The table lists 13 crystals that contain cadmium with their bulk modulus, transverse speed of sound, Young's modulus and density. All values were calculated with PET-MAD-S 1.6 in UPET.

| crystal | bulk modulus (GPa) | transverse speed of sound (km/s) | Young's modulus (GPa) | density (g/cm³) |
|---|---|---|---|---|
| Y3CdN (Pm-3m) | 92 | 3.2 | 146.7 | 5.88 |
| BaCd2P2 (P-3m1) | 54 | 2.4 | 78.7 | 5.47 |
| Zn3CdHgSe5 (Imm2) | 55 | 1.9 | 59.6 | 5.96 |
| Al2CdSnSb4 (Cm) | 46 | 2.1 | 55.7 | 5.01 |
| CdSnPbSe3 (P3m1) | 54 | 1.7 | 55.7 | 7.04 |
| Ga3InCd2S8 (C2) | 40 | 2.2 | 50.3 | 4.00 |
| Mg4CdSe5 (R3m) | 48 | 2.2 | 46.4 | 3.74 |
| Mg3CdHgSe5 (Imm2) | 47 | 1.9 | 44.1 | 4.72 |
| Cd4TeS3 (P3m1) | 53 | 1.8 | 42.5 | 5.08 |
| CdHgS2 (Pmn2_1) | 57 | 1.5 | 39.0 | 6.08 |
| CdO (zinc blende) | 108 | 1.4 | 38.9 | 6.57 |
| CdHgSeS (P222_1) | 51 | 1.5 | 37.8 | 6.40 |
| NaCdSi (P4/nmm) | 25 | 1.9 | 35.8 | 3.92 |

Crystals with a higher transverse speed of sound mostly have a higher Young's modulus as well. This is a tendency, and exceptions occur. Mg4CdSe5 and Zn3CdHgSe5 go against this tendency. Mg4CdSe5 has the higher transverse speed of sound of the two (2.2 km/s against 1.9 km/s). Yet its Young's modulus is lower (46.4 GPa against 59.6 GPa). The transverse speed of sound ranges from 1.4 km/s for CdO to 3.2 km/s for Y3CdN.